The table lists 7 crystals that contain sulfur with their band gaps. We calculated these values with PBE0, using the unnamed plane-wave code. The geometries come from an earlier relaxation with PBE+D3(BJ). The mean atomic mass is not a computed result. It follows directly from the chemical formula.

```
crystal              band gap (eV)  mean atomic mass (u)
TiSiS4 (P-4m2)                2.29                  34.0
Ti3Si4SnS16 (I-4m2)           2.33                  37.0
TiSi4Sn3S16 (I-4m2)           2.28                  42.9
SiSnS4 (P-4m2)                3.07                  45.8
WMoS4 (P-3m1)                 1.94                  68.0
Mo4TeSe4S3 (Cm)               1.71                  77.0
In4SeS3 (R3m)                 1.93                  79.3
```

A larger band gap usually goes with a lower mean atomic mass in this set. The trend does not hold for SiSnS4 and TiSiS4. SiSnS4 has a band gap of 3.07 eV, which is larger than the 2.29 eV of TiSiS4. Its mean atomic mass of 45.8 u is still higher than the 34.0 u of TiSiS4. We separate the 4 crystals that contain silicon from the rest. Their mean band gap is 2.49 eV, against 1.86 eV for the others.